### Computed values of shear modulus, elastic constant C33 and density: crystals that contain selenium

Values of shear modulus, elastic constant C33 and density are given for 16 crystals that contain selenium. All were calculated with MACE-MPA-0+D3(BJ) in MACE 0.3.16.

| crystal | structure | shear modulus (GPa) | C33 (GPa) | density (g/cm³) |
|---|---|---|---|---|
| Sn3Se2S4 | P3m1 | 21 | 34.8 | 5.038 |
| ZrHf2Se5S | P3m1 | 24 | 37.6 | 6.779 |
| Sn2SeS3 | P3m1 | 22 | 40.4 | 4.894 |
| Sc2Te2Se | R3m | 21 | 51.0 | 5.288 |
| Sc2TeSe2 | R3m | 26 | 53.0 | 5.128 |
| LiGaSe2 | I-42d | 19 | 57.9 | 4.268 |
| Mg2Cd4Te3Se3 | P3m1 | 12 | 63.1 | 4.963 |
| Li4Ga3InSe8 | R3m | 14 | 67.2 | 4.339 |
| MoSeS | P-3m1 | 37 | 69.6 | 6.023 |
| CdHgSeS | P3m1 | 11 | 80.6 | 6.415 |
| MgZnCd2Se4 | P3m1 | 14 | 86.1 | 4.910 |
| Mg3ZnSe4 | P3m1 | 18 | 90.7 | 3.727 |
| Zn4TeSe3 | R3m | 23 | 107.5 | 5.377 |
| Zn3Hg3SeS5 | P3m1 | 18 | 120.1 | 6.223 |
| ZnSe | wurtzite | 26 | 128.3 | 5.229 |
| ZnAl4As4Se | R3m | 34 | 148.9 | 4.032 |

A relation between shear modulus and density cannot be made out from these values. Splitting the table into the 6 crystals that contain sulfur and the rest gives a mean density of 5.895 g/cm³ for the first group and 4.726 g/cm³ for the second. These results do not indicate whether every crystal listed can be made. Some of them exist only on paper.